The values in the table are computed ones: the density and volume per atom of 11 elemental crystals, from PBEsol runs in the unnamed plane-wave code.

| crystal | structure | density (g/cm³) | volume per atom (Å³) |
|---|---|---|---|
| H | P4/mmm | 0.2 | 7.2 |
| K | C2/m | 0.9 | 73.5 |
| Rb | diamond | 1.2 | 120.2 |
| Sc | I4/mmm | 3.1 | 24.4 |
| C | P-3m1 | 3.6 | 5.6 |
| I | bcc | 6.5 | 32.6 |
| In | R-3m | 7.4 | 25.6 |
| Fe | P6_3/mmc | 7.6 | 12.3 |
| Ru | Pm-3m | 11.0 | 15.3 |
| Tl | R-3m | 11.9 | 28.5 |
| Pt | P-3m1 | 21.5 | 15.1 |

Among these crystals, C has the smallest volume per atom, 5.6 Å³, while Rb has the largest volume per atom, 120.2 Å³. Taken side by side, the volume per atom and the density of these crystals scatter without a clear pattern. A useful rule: divide the mean atomic mass by the volume per atom to get the density. With u and Å³ as units, multiply by 1.6605 to obtain g/cm³. With nearly equal volume per atom (15.3 Å³ and 15.1 Å³), Ru and Pt still end up with quite different values of the density, 11.0 g/cm³ and 21.5 g/cm³.